Below are 12 crystals of space group F-43m with their mean nearest-neighbour distance, elastic constant C11, elastic constant C12 and shear modulus. I computed every value in MACE at the MACE-MPA-0 level.

| crystal | mean nearest-neighbour distance (Å) | C11 (GPa) | C12 (GPa) | shear modulus (GPa) |
|---|---|---|---|---|
| MgAl4CdO8 | 1.96 | 228.68 | 148.4 | 74.4 |
| Ta4FeTe4Se4 | 2.57 | 103.69 | 51.9 | 28.1 |
| LiMgAuSn | 2.90 | 63.20 | 60.4 | 12.9 |
| BeCoNiGe | 2.39 | 243.44 | 176.5 | 65.6 |
| Nb2AlCo | 2.72 | 194.46 | 140.0 | 11.8 |
| BaSrTiSnO6 | 2.17 | 272.58 | 89.3 | 93.8 |
| MgIn4CdO8 | 2.16 | 171.48 | 101.9 | 50.3 |
| TiAlCo4 | 2.47 | 268.79 | 155.6 | 72.0 |
| KBaZrNbO6 | 2.22 | 300.64 | 82.2 | 89.1 |
| NbFeCoSi | 2.51 | 346.42 | 256.6 | 73.4 |
| Mg4SiGeO8 | 1.84 | 271.86 | 100.8 | 101.0 |
| Si7SnC8 | 1.91 | 312.20 | 142.7 | 137.2 |

Most crystals with a larger mean nearest-neighbour distance come out with a lower shear modulus. Against this tendency, the shear modulus of NbFeCoSi (73.4 GPa) is higher than that of MgIn4CdO8 (50.3 GPa), although NbFeCoSi has a larger mean nearest-neighbour distance (2.51 Å against 2.16 Å). Of all the crystals here, LiMgAuSn has the largest mean nearest-neighbour distance (2.90 Å) and Mg4SiGeO8 the smallest mean nearest-neighbour distance (1.84 Å).